## Calculated mean nearest-neighbour distance and surface energy of films with (100) faces

This table covers 11 films with (100) faces. For each, it gives the mean nearest-neighbour distance and surface energy, calculated with PET-OMat-S in UPET.

| crystal | crystal structure | film | mean nearest-neighbour distance (Å) | surface energy (J/m²) |
|---|---|---|---|---|
| Al3As2P(100) | I-4m2 | 3.9 Å | 2.3685 | 0.6 |
| Hf2SiC(100) | Pmn2_1 | 9.6 Å | 2.2673 | 2.1 |
| TiSi(100) | Pnma | 12.9 Å | 2.4751 | 2.3 |
| Si3C(100) | Fmm2 | 5.1 Å | 1.8645 | 1.3 |
| TiSe(100) | Pnma | 12.8 Å | 2.5626 | 1.4 |
| CaPd2As2(100) | I4/mmm | 8.6 Å | 2.6104 | 0.7 |
| PdSi(100) | Pnma | 8.4 Å | 2.4245 | 1.4 |
| PdIrSi2(100) | Pmn2_1 | 7.0 Å | 2.3571 | 1.7 |
| VO2(100) | rutile | 6.8 Å | 1.8646 | 1.0 |
| MgIn3(100) | I4/mmm | 4.6 Å | 3.2335 | 0.5 |
| Cu2IN(100) | C2 | 7.0 Å | 1.9887 | 0.3 |

The surface energy ranges from 0.3 J/m² for Cu2IN(100) to 2.3 J/m² for TiSi(100). No clear trend connects the mean nearest-neighbour distance with the surface energy in this set.